Results for crystals of three elements: calculated net spin moments per atom

Listed below are the net spin moments per atom of 10 crystals of three elements, as obtained from calculations at the PBEsol level with VASP 6.6.1. Prior to these calculations, all structures were relaxed with PBE. The mean atomic mass given in the table is not a calculated quantity. It follows directly from the chemical formula.

| crystal | mean atomic mass (u) | net moment per atom (μB) |
|---|---|---|
| MgMnSe2 (R3m) | 59.3 | 1.250 |
| Fe5GeB2 (I4/mcm) | 46.7 | 1.135 |
| MnCoP (P-62m) | 48.3 | 1.005 |
| HfTaFe4 (P6_3mc) | 97.1 | 0.945 |
| MnCrSi2 (P2_1) | 40.8 | 0.485 |
| VMn3O8 (Pmmm) | 28.6 | 0.296 |
| TiNbO4 (P-4m2) | 34.1 | 0.151 |
| CeAl2Ga2 (I4/mmm) | 66.7 | 0.130 |
| Ni2CuO4 (spinel) | 35.0 | 0.114 |
| Mn3PdN (P-4m2) | 57.0 | 0.000 |

The net spin moment per atom ranges from 0.000 μB for Mn3PdN to 1.250 μB for MgMnSe2. The data do not indicate a systematic dependence of the net spin moment per atom on the mean atomic mass. The mean net spin moment per atom is 0.187 μB for the 3 entries that contain oxygen and 0.707 μB for all other entries.